### Computed ionisation energy and band gap of films with (110) faces

Listed are 14 films with (110) faces with their ionisation energy and band gap, as calculated in VASP with HSE06. Before these calculations, the structures had been relaxed with PBEsol.

<table>
<tr><th>crystal</th><th>crystal structure</th><th>film</th><th>ionisation energy (eV)</th><th>band gap (eV)</th></tr>
<tr><td>SiO2(110)</td><td>–</td><td>11 Å, O at the surface</td><td>9.4</td><td>5.460</td></tr>
<tr><td>YVO4(110)</td><td>I4_1/amd</td><td>5.0 Å</td><td>8.6</td><td>4.696</td></tr>
<tr><td>Ba2PtH6(110)</td><td>Cmce</td><td>8.2 Å</td><td>4.4</td><td>2.959</td></tr>
<tr><td>AgCl(110)</td><td>rock salt</td><td>21.2 Å</td><td>6.4</td><td>2.406</td></tr>
<tr><td>CdSe(110)</td><td>zinc blende</td><td>8.6 Å</td><td>6.3</td><td>2.322</td></tr>
<tr><td>ZnCdTe2(110)</td><td>I-42d</td><td>6.7 Å</td><td>5.7</td><td>2.310</td></tr>
<tr><td>HgS(110)</td><td>zinc blende</td><td>6.2 Å</td><td>6.1</td><td>1.762</td></tr>
<tr><td>InCuSe2(110)</td><td>I-42d</td><td>10.2 Å</td><td>5.6</td><td>1.471</td></tr>
<tr><td>Al3Sb2P(110)</td><td>–</td><td>13 Å, P at the surface</td><td>5.3</td><td>1.229</td></tr>
<tr><td>BP(110)</td><td>zinc blende</td><td>14.4 Å</td><td>6.0</td><td>1.126</td></tr>
<tr><td>SnSe(110)</td><td>rock salt</td><td>8.4 Å</td><td>4.8</td><td>1.099</td></tr>
<tr><td>CdS(110)</td><td>rock salt</td><td>17.2 Å</td><td>5.5</td><td>0.844</td></tr>
<tr><td>GeSnTe2(110)</td><td>P4/mmm</td><td>12.2 Å</td><td>4.3</td><td>0.691</td></tr>
<tr><td>Be5Sn5Sb6As4(110)</td><td>–</td><td>11 Å, As at the surface</td><td>5.0</td><td>0.475</td></tr>
</table>

Of the crystals listed, SiO2(110) had the highest ionisation energy, 9.4 eV, and GeSnTe2(110) the lowest ionisation energy, 4.3 eV. In most pairs of crystals, the one with the larger band gap also had the higher ionisation energy. Ba2PtH6(110) and BP(110) did not fit the tendency. Ba2PtH6(110) had the larger band gap, 2.959 eV against 1.126 eV, and still the lower ionisation energy, 4.4 eV against 6.0 eV.